# Band gap and effective hole mass of crystals of space group P3m1

For 8 crystals of space group P3m1, the band gap and effective hole mass were calculated with PBE using SIESTA. The results are given in the table. Structural relaxation was carried out beforehand with PBEsol.

| crystal | band gap (eV) | hole mass (mₑ) |
|---|---|---|
| MgZnGe2O4 | 0.8 | 1.253 |
| ZrSi7C8 | 0.9 | 1.068 |
| HfSi4C5 | 1.2 | 0.715 |
| ScBN2 | 2.0 | 0.984 |
| La2YScO6 | 3.6 | 2.872 |
| MnCdTe2 | 0.4 | 0.253 |
| ScAl4BN6 | 2.4 | 1.110 |
| ZnBeCd4Te4Se2 | 0.5 | 0.243 |

The largest band gap in the table is found for La2YScO6, with 3.6 eV. The smallest band gap is that of MnCdTe2, with 0.4 eV. Crystals with a larger band gap tend to have a larger effective hole mass, although not without exception. Compared with MgZnGe2O4, ScBN2 has a larger band gap (2.0 eV against 0.8 eV) and nevertheless a smaller effective hole mass (0.984 mₑ against 1.253 mₑ).